The maximum atomic spin moment and density of states near the Fermi level in the following table are calculated values. They were obtained with PBEsol in VASP 6.6.1 for 8 point defects in crystals that contain oxygen.

```
crystal      crystal structure                                               defect  max. spin moment of an atom (μB)  DOS within 0.4 eV of the Fermi level (states/eV per atom)
LiMg6MnO8               P4/mmm  O vacancy (next to 2 Li and 4 Mg), cell of 31 atoms                             3.996                                                       0.10
Ba2Mn3As2O2              I-4m2                           Te-doped, cell of 36 atoms                             3.827                                                       0.42
MnCuO2                    C2/m                           Mg-doped, cell of 36 atoms                             3.620                                                       0.30
TiFeO3                     R-3                                             12.5% Mn                             3.593                                                       0.40
Ba2NbFeO6               P4/mmm                         Ba vacancy, cell of 29 atoms                             3.320                                                       0.17
VClO                         –                                       12.5% S, sheet                             1.861                                                       0.70
VO2                     rutile                                              12.5% F                             1.310                                                       0.48
SrNi4O8                   R-3m                            F-doped, cell of 26 atoms                             0.944                                                       0.54
```

Crystals with a larger maximum atomic spin moment tend to have a lower density of states near the Fermi level. Te-doped Ba2Mn3As2O2 and the Ba vacancy in Ba2NbFeO6 go against this tendency. The maximum atomic spin moment is 3.827 μB for Te-doped Ba2Mn3As2O2 and 3.320 μB for the Ba vacancy in Ba2NbFeO6, so it is larger for Te-doped Ba2Mn3As2O2, but the density of states near the Fermi level of Te-doped Ba2Mn3As2O2 is higher: 0.42 states/eV per atom compared with 0.17 states/eV per atom.

With 3.996 μB, the maximum atomic spin moment of the O vacancy in LiMg6MnO8 is the largest in this table. The maximum atomic spin moment of F-doped SrNi4O8, 0.944 μB, is the smallest. Averaged over the 3 crystals that contain manganese, the maximum atomic spin moment comes to 3.814 μB. The other crystals average 2.206 μB.